The table lists 18 point defects in crystals that contain zinc with their maximum gap near the Fermi level, defect formation energy and maximum atomic spin moment. All values were calculated with r2SCAN in VASP.

| crystal | crystal structure | defect | max. gap near the Fermi level (eV) | defect formation energy (eV) | max. spin moment of an atom (μB) |
|---|---|---|---|---|---|
| MgZn2O3 | P-3m1 | Mg vacancy, cell of 23 atoms | 2.32 | 7.7 | 0.173 |
| MgZn5O6 | C222 | Zn vacancy (site 3 of 3), cell of 23 atoms | 1.48 | 6.0 | 0.370 |
| Mg2ZnHgO4 | Amm2 | Zn vacancy, cell of 31 atoms | 1.22 | 6.0 | 0.323 |
| Ba2ZnN2 | I4/mmm | O interstitial, cell of 26 atoms | 0.55 | -1.6 | 0.265 |
| ScZnGaO4 | R3m | Zn vacancy, cell of 27 atoms | 2.69 | 6.4 | 0.488 |
| Mg4ZnO5 | R-3m | Mg vacancy (site 1 of 2), cell of 39 atoms | 3.91 | 8.4 | 0.283 |
| CaZnF4 | I4_1/a | Zn vacancy, cell of 23 atoms | 6.45 | 9.2 | 0.195 |
| Ba2ZnMoO6 | Fm-3m | Zn vacancy, cell of 39 atoms | 2.54 | 6.5 | 0.161 |
| Mg2ZnCdS4 | R3m | Mg vacancy (site 2 of 2), cell of 31 atoms | 2.23 | 6.2 | 0.286 |
| ZnAl2O4 | spinel | Zn vacancy, cell of 27 atoms | 4.16 | 6.9 | 0.407 |
| Mg3Zn5S8 | Pm | Zn vacancy (site 5 of 5), cell of 31 atoms | 2.57 | 4.6 | 0.338 |
| ZnSnO3 | R32 | Zn vacancy, cell of 39 atoms | 1.69 | 6.4 | 0.243 |
| MgZnO2 | P3m1 | Zn vacancy (site 1 of 3), cell of 47 atoms | 2.96 | 5.9 | 0.179 |
| MgZn3O4 | P3m1 | Zn vacancy (site 1 of 3), cell of 31 atoms | 1.68 | 6.1 | 0.389 |
| ZnF2 | P4_2/mnm | Zn vacancy, cell of 23 atoms | 4.73 | 0.8 | 0.176 |
| Mg5ZnO6 | C2/m | Mg vacancy (site 1 of 3), cell of 23 atoms | 4.40 | 8.9 | 0.264 |
| Mg2Zn5O7 | R3m | Zn vacancy (site 3 of 5), cell of 41 atoms | 1.48 | 6.1 | 0.346 |
| K4ZnP2 | R-3m | Zn vacancy, cell of 27 atoms | 1.00 | 2.1 | 0.000 |

- The maximum atomic spin moment ranges from 0.000 μB for the Zn vacancy in K4ZnP2 to 0.488 μB for the Zn vacancy in ScZnGaO4.
- These data show no clear dependence of the maximum gap near the Fermi level on the maximum atomic spin moment.
- The O interstitial in Ba2ZnN2 and the Mg vacancy in Mg5ZnO6 have nearly the same maximum atomic spin moment, at 0.265 μB and 0.264 μB. Their values of the maximum gap near the Fermi level differ clearly, at 0.55 eV and 4.40 eV.

All defects are neutral. Their energies refer to atoms exchanged with the pure elements.